# Density of states near the Fermi level and maximum zone-centre phonon frequency without LO shift of crystals of space group P4mm

Here we have 12 crystals of space group P4mm, and for each one the table lists the density of states near the Fermi level and maximum zone-centre phonon frequency without LO shift, all calculated with PBEsol in the unnamed plane-wave code.

| crystal | DOS within 0.2 eV of the Fermi level (states/eV per atom) | max. phonon at Γ, no LO shift (cm⁻¹) |
|---|---|---|
| Zn2Ni2BiAs | 0.436 | 225.2 |
| Mg2ZnHgSe4 | 0.114 | 229.3 |
| CuPtMo2 | 0.740 | 242.8 |
| TiCo3Rh3Mo | 0.792 | 265.7 |
| TaAlNiCu | 0.702 | 309.3 |
| NbAlRhMo | 0.821 | 331.5 |
| TaAlCoNi | 0.645 | 339.5 |
| Ta2Si3Ge | 0.271 | 345.5 |
| TiAlCoRh | 0.629 | 400.0 |
| TiAlNiRu | 0.359 | 411.2 |
| Mg2MnZnO4 | 0.070 | 547.2 |
| HfV3CN3 | 0.763 | 683.4 |

Of all the crystals here, NbAlRhMo gives the highest density of states near the Fermi level, 0.821 states/eV per atom, and Mg2MnZnO4 the lowest density of states near the Fermi level, 0.070 states/eV per atom. There is no obvious connection in this table between the maximum zone-centre phonon frequency without LO shift of a crystal and its density of states near the Fermi level.